Crystals that contain germanium and their calculated formation energy, volume per atom and band gap

The formation energy, volume per atom and band gap of 7 crystals that contain germanium were calculated with rVV10, using Quantum ESPRESSO, and are collected in the table.

```
crystal     structure  formation energy (eV/atom)  volume per atom (Å³)  band gap (eV)
GePbSe2        Pmn2_1                     −0.3963                 27.78            0.4
GeSnS4         I4_1/a                     −0.4255                 24.46            0.7
Ga3GeSbSe7       P3m1                     −0.3367                 24.04            0.0
In3GeSbS7        P3m1                     −0.5415                 23.11            0.5
Sc2Ge2S5        P-3m1                     −1.2809                 21.35            1.1
Ge2SeS3          P3m1                     −0.2389                 20.97            0.0
SiGe3C2          P3m1                      0.3496                 16.08            0.0
```

SiGe3C2 has the highest formation energy in the table (0.3496 eV/atom), and Sc2Ge2S5 the lowest formation energy (−1.2809 eV/atom). Across the table, formation energy and band gap tend to run in opposite directions: crystals with a higher formation energy mostly have a smaller band gap. Comparing GeSnS4 with In3GeSbS7 gives a counterexample. The formation energy of GeSnS4 (−0.4255 eV/atom) exceeds that of In3GeSbS7 (−0.5415 eV/atom), while the band gap of GeSnS4 (0.7 eV) is larger than that of In3GeSbS7 (0.5 eV). For the 4 crystals that contain sulfur, the formation energy averages −0.6217 eV/atom. The other crystals average −0.1278 eV/atom.